Listed here are 10 crystals of space group R32 together with their density, lattice parameter a, band gap and formation energy, each obtained from a TPSS calculation in VASP.

| crystal | density (g/cm³) | a (Å) | band gap (eV) | formation energy (eV/atom) |
|---|---|---|---|---|
| ZrIn2PbO6 | 7.6 | 5.8249 | 1.9 | -1.83 |
| ZrAl2PbO6 | 7.1 | 5.3068 | 2.1 | -2.68 |
| Sc2ZrPbO6 | 6.2 | 5.6821 | 2.4 | -2.89 |
| Ni3S2 | 6.0 | 5.7108 | 0.0 | -0.29 |
| ScInO3 | 5.5 | 5.4556 | 2.9 | -2.59 |
| V3S2 | 5.1 | 5.1273 | 0.0 | -0.45 |
| ScGaO3 | 5.0 | 5.1911 | 3.9 | -2.72 |
| Sc5AlN6 | 3.6 | 6.3291 | 0.7 | -1.74 |
| Mg6As2PBr3 | 3.0 | 8.1092 | 0.8 | -0.81 |
| Mg6AsP2Br3 | 2.9 | 8.0575 | 0.9 | -0.81 |

Taken as a whole, the table shows a tendency for the formation energy to be lower in crystals whose band gap is larger. Not every pair follows the pattern. For Mg6AsP2Br3 and Sc5AlN6, the band gaps are 0.9 eV and 0.7 eV, so Mg6AsP2Br3 has the larger band gap, yet the formation energies are -0.81 eV/atom and -1.74 eV/atom, and the formation energy of Mg6AsP2Br3 is the higher one. The 5 crystals that contain oxygen have a mean band gap of 2.6 eV, and the others one of 0.5 eV.